# Young's modulus, volume per atom and bulk modulus in a set of crystals of three elements

The Young's modulus, volume per atom and bulk modulus tabulated here were calculated for 16 crystals of three elements. The calculations used PET-OMat-S and were run in UPET.

| crystal | Young's modulus (GPa) | volume per atom (Å³) | bulk modulus (GPa) |
|---|---|---|---|
| Sc2SiPb (Pmn2_1) | 98 | 22.1 | 69.2 |
| YSc7N8 (C2/m) | 342 | 11.9 | 185.8 |
| AlNiCu (Imm2) | 119 | 12.1 | 148.3 |
| Ru6SiGe2 (P-6) | 169 | 14.3 | 214.4 |
| ZrHfIn6 (I4mm) | 85 | 22.9 | 75.2 |
| Be4HgTe5 (I-4) | 75 | 25.0 | 51.3 |
| Hf3RuN4 (R-3m) | 382 | 11.1 | 265.9 |
| ScHf3N (Cmcm) | 163 | 18.5 | 110.5 |
| TiNi2W (P4/mmm) | 187 | 13.3 | 191.2 |
| TaMnB4 (Pmmm) | 375 | 8.6 | 262.1 |
| FeRu2Sn (Heusler) | 221 | 15.1 | 199.0 |
| Ta2GaFe3 (P6_3/mmc) | 234 | 13.6 | 192.8 |
| Cd5Se4S (Imm2) | 42 | 29.1 | 46.0 |
| Co2NiPt5 (I4/mmm) | 236 | 14.1 | 203.7 |
| Mn3GaN (Pm-3m) | 185 | 10.8 | 152.3 |
| V3In3N8 (P-6) | 54 | 15.2 | 105.5 |

As a rule, though not without exceptions, the crystals with a higher Young's modulus are also those with a higher bulk modulus. One departure from the trend involves YSc7N8 and Ru6SiGe2. The Young's modulus is 342 GPa for YSc7N8 and 169 GPa for Ru6SiGe2, whereas the bulk modulus is 185.8 GPa and 214.4 GPa respectively, so the bulk modulus of YSc7N8 is lower despite its higher Young's modulus. At 382 GPa, the Young's modulus of Hf3RuN4 exceeds that of every other entry, and at 42 GPa, the Young's modulus of Cd5Se4S is below all the rest.